This entry covers 12 crystals of four elements. Their effective electron mass and band gap were calculated with LAK, using VASP. r2SCAN was used for the preceding structure relaxation. The column of mean atomic mass comes from the formula, not from the calculations.

```
crystal      structure  electron mass (mₑ)  band gap (eV)  mean atomic mass (u)
CsScTl2F6         I4/m               0.532          4.438                  70.1
Sc2TaNbO8           P2               2.194          4.304                  41.0
Zr2HfSiO8         Amm2               0.892          4.257                  43.1
SiGeSn2O8          R3m               0.423          3.329                  38.8
SrLi2Ta2O7      I4/mmm               0.467          2.922                  47.9
Y4AlGaN6            Cm               0.327          2.428                  44.7
SrAgSF          P4/nmm               0.407          2.030                  61.6
YScIn2N4            Pm               0.310          1.882                  52.4
Ca6Sb3Br2Cl       P31m               0.366          1.779                  66.8
Al3In2As3P2        R3m               0.380          1.635                  59.7
Cu2GePbS4          I-4               0.519          1.073                  66.9
AlAgSeS            R3m               0.180          0.390                  61.5
```

The effective electron mass ranges from 0.180 mₑ for AlAgSeS to 2.194 mₑ for Sc2TaNbO8. A larger effective electron mass usually goes with a larger band gap here. This is a tendency, not a strict rule.

Cu2GePbS4 has a larger effective electron mass than Y4AlGaN6, at 0.519 mₑ against 0.327 mₑ. Yet its band gap is smaller, at 1.073 eV against 2.428 eV. Averaged over the 4 crystals that contain oxygen, the effective electron mass is 0.994 mₑ. Averaged over all others, it is 0.378 mₑ.

Not every crystal here is known to be makeable. Some of them exist only as calculations.